**A comparison of minimum direct gap and ionisation energy across films with (100) faces**

The table below lists the minimum direct gap and ionisation energy of 20 films with (100) faces, all calculated with r2SCAN in the unnamed code.

```
crystal         crystal structure              film  minimum direct gap (eV)  ionisation energy (eV)
SiO2(100)                  rutile             6.4 Å                     5.61                     9.1
SnO2(100)                  rutile            14.5 Å                     2.10                     8.4
ScZrTaO6(100)              P4_2nm             4.8 Å                     4.50                     8.0
TiO2(100)                  P2_1/c             9.4 Å                     2.77                     7.9
NbAlO4(100)                  P2_1            14.6 Å                     3.05                     7.8
SnSiO4(100)               P-42_1m             9.1 Å                     2.75                     7.7
ZrGeO4(100)                  C2/m            16.9 Å                     4.39                     7.0
Sc2O3(100)                   C2/m            22.5 Å                     4.31                     6.8
Mg2CdSeS2(100)             Cmc2_1            18.5 Å                     3.07                     6.4
SrTiO3(100)                I4/mcm             8.2 Å                     2.83                     6.4
HfO2(100)                P4_2/nmc             7.1 Å                     4.41                     6.1
CdHgS2(100)                Pna2_1             7.2 Å                     1.47                     6.0
ZrO2(100)                P4_2/nmc            16.3 Å                     3.97                     5.8
KLaTiO4(100)               P4/nmm             3.8 Å                     4.08                     5.5
Cu2GeS3(100)                 Imm2             3.7 Å                     1.06                     5.0
KAgSb2S4(100)                  C2            13.6 Å                     1.78                     5.0
CaCu2O3(100)                 Pmmn             4.1 Å                     0.40                     4.8
Si3Sn(100)                   C2/m  13.2 Å, H-capped                     1.12                     4.8
Si2Sn(100)                   Imma   6.1 Å, H-capped                     1.14                     4.7
CsRbO2(100)                  Imm2            10.5 Å                     1.40                     2.1
```

Broadly speaking, the ionisation energy and the minimum direct gap rise together, though there are some exceptions. SnO2(100) and HfO2(100) are a case where the tendency fails, since SnO2(100) has the higher ionisation energy (8.4 eV compared with 6.1 eV) but a minimum direct gap that is smaller (2.10 eV compared with 4.41 eV).